**Films that contain oxygen compared by minimum direct gap and ionisation energy**

The table covers 10 films that contain oxygen. For each one it lists the minimum direct gap and ionisation energy, as calculated in SIESTA with PBE+U. The crystal structures were relaxed beforehand with a different method, PBEsol.

```
crystal          crystal structure    film  minimum direct gap (eV)  ionisation energy (eV)
ZrTiO4(010)                 P2_1/m   5.8 Å                      4.2                     7.4
HfTiO4(110)                   C2/m   7.2 Å                      3.9                     7.3
Sr2HfTiO6(100)                I4/m  11.2 Å                      3.3                     6.0
Sr2ZrTiO6(100)                I4/m  11.2 Å                      3.3                     5.9
V2O5(010)                     Pmmn  17.3 Å                      1.8                     6.3
TiO2(110)                   rutile   9.7 Å                      1.8                     7.2
TiGeO4(010)                   Cmmm   9.6 Å                      1.1                     7.3
NaCoO2(11-20)                 R-3m   5.8 Å                      1.0                     3.5
ScIn2Cu3O6(010)               C2/m   9.8 Å                      0.9                     4.5
LiCoO2(11-20)               P6_3mc   5.6 Å                      0.8                     4.9
```

The largest minimum direct gap in the table belongs to ZrTiO4(010), at 4.2 eV, and the smallest to LiCoO2(11-20), at 0.8 eV. In most cases, going to a crystal with a higher ionisation energy also brings a larger minimum direct gap. A counterexample is TiGeO4(010), which has a higher ionisation energy than Sr2HfTiO6(100) (7.3 eV against 6.0 eV) and still a minimum direct gap that is smaller (1.1 eV against 3.3 eV). ZrTiO4(010) and TiGeO4(010) have nearly the same ionisation energy, 7.4 eV and 7.3 eV, but clearly different minimum direct gaps: 4.2 eV and 1.1 eV. If we split the table, the 6 crystals that contain titanium average 2.9 eV in minimum direct gap, and the rest average 1.1 eV.